# Table of films with (11-20) faces with work function and density of states near the Fermi level

The following table holds calculated work function and density of states near the Fermi level for 11 films with (11-20) faces. GPAW was used with LDA for all of them. The structures used here come from an earlier relaxation with PBEsol.

| crystal | crystal structure | film | work function (eV) | DOS within 0.2 eV of the Fermi level (states/eV per atom) |
|---|---|---|---|---|
| Zr5Hf3Al2(11-20) | – | 8 Å, Al at the surface | 3.71 | 1.3 |
| CaSi2(11-20) | CdI2 type | 15.5 Å | 4.12 | 0.3 |
| NbN(11-20) | WC type | 10.3 Å | 4.32 | 0.4 |
| TaSi2(11-20) | P6_222 | 8.7 Å | 4.43 | 0.3 |
| CoCuSn2(11-20) | P-3m1 | 8.0 Å | 4.52 | 0.8 |
| TaN(11-20) | WC type | 5.9 Å | 4.59 | 0.6 |
| Si2GeC(11-20) | R3m | 6.7 Å | 4.64 | 0.3 |
| GeSn2Pb(11-20) | P3m1 | 6.7 Å | 4.65 | 0.6 |
| WN(11-20) | WC type | 14.2 Å | 4.78 | 0.5 |
| Si3C(11-20) | R3m | 16.5 Å | 4.87 | 0.2 |
| WP(11-20) | WC type | 11.2 Å | 4.94 | 0.6 |

The work function does not tell us much about the density of states near the Fermi level here. Take the 4 crystals that contain silicon. Their densities of states near the Fermi level average 0.3 states/eV per atom. The remaining crystals average 0.7 states/eV per atom.